Below are 17 crystals that contain tin. The columns give their mean nearest-neighbour distance, formation energy and density. These values come from PBE calculations in Quantum ESPRESSO 7.5. The mean atomic mass is a property of the formula. The calculations do not produce it.

```
crystal       structure  mean nearest-neighbour distance (Å)  formation energy (eV/atom)  mean atomic mass (u)  density (g/cm³)
Ta2Sn          P6_3/mmc                                2.808                        0.20                 160.2           13.873
AgSn3        Cu3Au type                                3.304                        0.09                 116.0            7.555
Si3Ge4Sn          P-43m                                2.473                        0.07                  61.7            4.310
ZnNiRuSn           P4mm                                2.656                       -0.06                  86.0            9.711
CuPdSn8            C222                                2.807                       -0.10                 112.0            7.523
GeSnSe2          P4/mmm                                2.937                       -0.29                  87.3            5.718
LaSn2Pb          P4/mmm                                3.445                       -0.53                 145.9            8.361
Sc5Sn3         P6_3/mcm                                2.935                       -0.68                  72.6            5.111
Cd2SnO4            Imma                                2.140                       -1.30                  58.2            6.649
Sn4Bi3SbO14        R-3m                                2.150                       -1.38                  65.8            7.789
Rb2Sn2O5         P4/mmm                                2.248                       -1.38                  54.3            5.308
WSn3O8             Immm                                2.034                       -1.63                  55.7            7.246
TiSn3O8             R-3                                2.035                       -1.83                  44.3            6.651
Sr2SnPbO6          I4/m                                2.203                       -1.89                  59.7            6.809
Sr2RuSnO6        P4/mmm                                2.170                       -1.93                  49.1            6.177
Sr2NbSnO6        P4/mmm                                2.207                       -2.44                  48.3            5.752
ZrHfGeSnO6          R3m                                2.041                       -2.48                  55.7            6.260
```

- Of all crystals here, Ta2Sn has the highest formation energy. Its value is 0.20 eV/atom. The lowest formation energy is that of ZrHfGeSnO6, at -2.48 eV/atom.
- The formation energy mostly grows with the mean atomic mass. A few crystals may break this pattern.
- LaSn2Pb and Si3Ge4Sn go against this tendency. LaSn2Pb has the higher mean atomic mass, 145.9 u against 61.7 u. Yet its formation energy is lower, -0.53 eV/atom against 0.07 eV/atom.
- Among the crystals here, 9 contain oxygen. For these, the formation energy averages -1.81 eV/atom. For all others it averages -0.16 eV/atom.